## Films that contain aluminium: minimum direct gap, ionisation energy and electron affinity

Here are 11 films that contain aluminium. We calculated their minimum direct gap, ionisation energy and electron affinity with PBE0@PBE, using GPAW. Before these runs, the structures had already been relaxed, using r2SCAN.

| crystal | crystal structure | film | minimum direct gap (eV) | ionisation energy (eV) | electron affinity (eV) |
|---|---|---|---|---|---|
| Al2InP3(11-20) | P3m1 | 4.0 Å | 3.7 | 6.688 | 3.05 |
| Al2InN3(110) | Cmc2_1 | 9.8 Å | 3.5 | 6.606 | 3.13 |
| Al2GaInN4(010) | Cm | 4.8 Å | 2.9 | 6.485 | 3.54 |
| Al2BAsP2(100) | Imm2 | 7.3 Å | 2.4 | 6.381 | 3.97 |
| Ga3AlAs4(11-20) | P3m1 | 4.0 Å | 3.3 | 6.359 | 3.09 |
| Al4As3P(010) | Cm | 6.0 Å | 2.5 | 6.343 | 3.86 |
| AlAs(110) | zinc blende | 10.0 Å | 2.6 | 6.104 | 4.01 |
| Al2GaAs3(11-20) | P3m1 | 6.0 Å | 1.9 | 6.046 | 4.40 |
| Al2InBP4(11-20) | P3m1 | 9.4 Å | 2.4 | 5.750 | 3.38 |
| InAlSb2(11-20) | P3m1 | 8.9 Å | 2.5 | 5.522 | 3.34 |
| Al2GaSb2As(010) | Imm2 | 19.1 Å | 2.0 | 5.486 | 3.72 |

The electron affinity runs from 3.05 eV for Al2InP3(11-20) up to 4.40 eV for Al2GaAs3(11-20). Put the minimum direct gap next to the electron affinity. Mostly, when one goes up, the other goes down. Here's an exception. The minimum direct gap of AlAs(110), 2.6 eV, is larger than the 2.4 eV of Al2InBP4(11-20). Even so, the electron affinity of AlAs(110) is larger: 4.01 eV, where Al2InBP4(11-20) has 3.38 eV. One more case is Al2GaInN4(010) against InAlSb2(11-20). The minimum direct gap goes 2.9 eV for Al2GaInN4(010) and 2.5 eV for InAlSb2(11-20). The electron affinity goes 3.54 eV for Al2GaInN4(010) and 3.34 eV for InAlSb2(11-20). So Al2GaInN4(010) has the larger minimum direct gap, but its electron affinity is larger.